For 13 crystals of space group P3m1, the band gaps given here were obtained from calculations with r2SCAN+D4, performed in VASP. The calculations rest on crystal structures obtained beforehand by relaxation with PBEsol. Of the quantities listed, the mean atomic mass alone is taken from the formula and not from the calculations.

```
crystal    band gap (eV)  mean atomic mass (u)
RbNaCO3              3.5                    28
GaAlN2               3.4                    31
Al5InN6              1.9                    28
MgZnCdO3             1.7                    42
MgZn3O4              1.7                    36
InAlSb2              0.9                    96
GaInAsP              0.7                    73
MgHg2SeS2            0.2                    95
AlGaPN               0.0                    35
In2SbN               0.0                    91
Cd2HgTeS2            0.0                   103
AlGaAsN              0.0                    46
InAuSb2              0.0                   139
```

The mean atomic mass and the band gap vary largely in opposite directions: a higher mean atomic mass usually coincides with a smaller band gap. One deviation concerns InAlSb2 and AlGaPN. The mean atomic mass is higher for InAlSb2, at 96 u against 35 u, but the band gap of InAlSb2, 0.9 eV, is larger than that of AlGaPN, 0.0 eV. Taken as a group, the 3 crystals that contain oxygen reach a mean band gap of 2.3 eV. The mean for the rest of the table is 0.7 eV.